The table below lists the energy above the bulk and band gap of 10 sheets that contain tin, calculated with PBE+D3(BJ) in Quantum ESPRESSO.

\begin{tabular}{lrrr}
\hline
crystal & form & energy above the bulk (J/m²) & band gap (eV) \\
\hline
SnO2 & 3 layers & 0.35 & 2.07 \\
Sn3Se5S & 2 layers & 0.37 & 0.75 \\
Sn3Se4S2 & 2 layers & 0.36 & 0.71 \\
GeSn3Se7S & 2 layers & 0.39 & 0.33 \\
GeSn3Se8 & 2 layers & 0.41 & 0.28 \\
GeSnBi4Te8 & single layer & 0.49 & 0.26 \\
Ge2SnSe3S3 & 2 layers & 0.37 & 0.23 \\
SnTeS & 3 layers & 0.44 & 0.00 \\
CuSnO2 & 4 layers & 0.39 & 0.00 \\
MgSnI2O2 & 2 layers & 0.41 & 0.00 \\
\hline
\end{tabular}

Among these crystals, the highest energy above the bulk belongs to GeSnBi4Te8, at 0.49 J/m², and the lowest to SnO2, at 0.35 J/m². In general, a higher energy above the bulk goes with a smaller band gap in this table, though not in every case. One case against the tendency: GeSnBi4Te8, with a higher energy above the bulk than CuSnO2 (0.49 J/m² against 0.39 J/m²), has a band gap of 0.26 eV, which is larger than the 0.00 eV of CuSnO2. Taking only the 5 crystals that contain selenium, the mean energy above the bulk comes to 0.38 J/m². The remaining crystals give 0.42 J/m².